Calculated densities of states near the Fermi level are tabulated for 12 crystals that contain lanthanum. Calculations were done with WC in Quantum ESPRESSO. The crystal structures had been relaxed with a different method, PBEsol, before these calculations. The mean atomic mass is not a calculated result. It follows from the formula.

\begin{tabular}{lrr}
\hline
crystal & DOS within 0.2 eV of the Fermi level (states/eV per atom) & mean atomic mass (u) \\
\hline
LaTi2BiO6 (R32) & 0.4 & 54 \\
SrLaBi (Imm2) & 1.1 & 145 \\
La2AlFeO6 (P4/mmm) & 0.3 & 46 \\
LaHg2 (P6/mmm) & 0.7 & 180 \\
LaTi2BiO6 (Cm) & 0.2 & 54 \\
LaNiO3 (cubic perovskite) & 0.3 & 49 \\
La2ScTiO6 (P4/mmm) & 0.4 & 47 \\
LaZnSn (Ima2) & 0.6 & 108 \\
LaMnO3 (cubic perovskite) & 0.2 & 48 \\
LaTi2SbO6 (Cm) & 0.1 & 45 \\
La2GaNi2As (Imm2) & 0.6 & 90 \\
LaRu2BiO6 (R32) & 0.5 & 65 \\
\hline
\end{tabular}

The highest density of states near the Fermi level is found for SrLaBi (1.1 states/eV per atom), the lowest for LaTi2SbO6 (0.1 states/eV per atom). Where the mean atomic mass is higher, the density of states near the Fermi level is usually higher as well.

Against this trend, the density of states near the Fermi level of LaTi2BiO6 (Cm) (0.2 states/eV per atom) is lower than that of La2ScTiO6 (0.4 states/eV per atom), even though the mean atomic mass of LaTi2BiO6 (Cm) (54 u) is higher than that of La2ScTiO6 (47 u). The mean density of states near the Fermi level is 0.3 states/eV per atom for the 8 crystals that contain oxygen and 0.8 states/eV per atom for all others.